Calculated outward shift of the neighbours and maximum shift of a host atom for zirconium vacancies

For 10 zirconium vacancies, the outward shift of the neighbours and maximum shift of a host atom given below were obtained from SevenNet-l3i5 calculations performed in SevenNet.

```
crystal	crystal structure	defect	mean outward shift of neighbours (Å)	max. shift of a host atom (Å)
ZrMoN2	P-6m2	Zr vacancy, cell of 31 atoms	-0.020	0.20
ZrTa2C3	P-3m1	Zr vacancy, cell of 23 atoms	0.036	0.11
ZrTi2C3	P-3m1	Zr vacancy, cell of 23 atoms	0.046	0.05
ZrHf2TiN4	C2/m	Zr vacancy, cell of 31 atoms	0.088	0.13
ScZr2InN4	R3m	Zr vacancy (site 2 of 2), cell of 31 atoms	0.111	0.12
Ba2ZrTiO6	Fm-3m	Zr vacancy, cell of 39 atoms	0.121	0.15
Sc3ZrN4	Pm-3m	Zr vacancy, cell of 31 atoms	0.125	0.12
Zr2SiGeO8	I-4	Zr vacancy (site 1 of 2), cell of 23 atoms	0.131	0.26
Zr2HfTiO8	Pm	Zr vacancy (site 2 of 2), cell of 23 atoms	0.136	0.33
Mg2Zr3O8	P6_3mc	Zr vacancy, cell of 25 atoms	0.278	0.91
```

The smallest maximum shift of a host atom in the table is that of the Zr vacancy in ZrTi2C3 (0.05 Å), and the largest maximum shift of a host atom is that of the Zr vacancy in Mg2Zr3O8 (0.91 Å). A larger outward shift of the neighbours generally goes with a larger maximum shift of a host atom in this set. The tendency does not hold for the Zr vacancy in ScZr2InN4 relative to the Zr vacancy in ZrMoN2: with 0.111 Å against -0.020 Å, the Zr vacancy in ScZr2InN4 has the larger outward shift of the neighbours, but its maximum shift of a host atom of 0.12 Å is smaller than that of the Zr vacancy in ZrMoN2, 0.20 Å. Averaged over the 4 crystals that contain oxygen, the maximum shift of a host atom is 0.41 Å. For the remaining crystals, the mean is 0.12 Å.